**Calculated refractive index at 193 nm, reflectance at 589 nm and volume per atom for crystals of space group Im-3m**

The table lists refractive index at 193 nm, reflectance at 589 nm and volume per atom for 6 crystals of space group Im-3m. All values were calculated with r2SCAN in VASP.

\begin{tabular}{lrrr}
\hline
crystal & refractive index at 193 nm & reflectance at 589 nm (\%) & volume per atom (Å³) \\
\hline
Hf3NbAl12 & 1.19 & 49.55 & 16.438 \\
Ca12Si3SnO4 & 1.19 & 27.71 & 21.266 \\
Ti3NbAl12 & 1.40 & 46.48 & 15.507 \\
Ca12SiSn3O4 & 1.02 & 28.18 & 22.083 \\
Ta7Ag & 1.31 & 61.35 & 17.829 \\
Ta3NbAl12 & 1.72 & 62.34 & 15.640 \\
\hline
\end{tabular}

Where the volume per atom is larger, the refractive index at 193 nm is mostly lower. One exception is Ta7Ag. Its volume per atom is larger than that of Hf3NbAl12, 17.829 Å³ against 16.438 Å³. Yet its refractive index at 193 nm is higher, 1.31 against 1.19.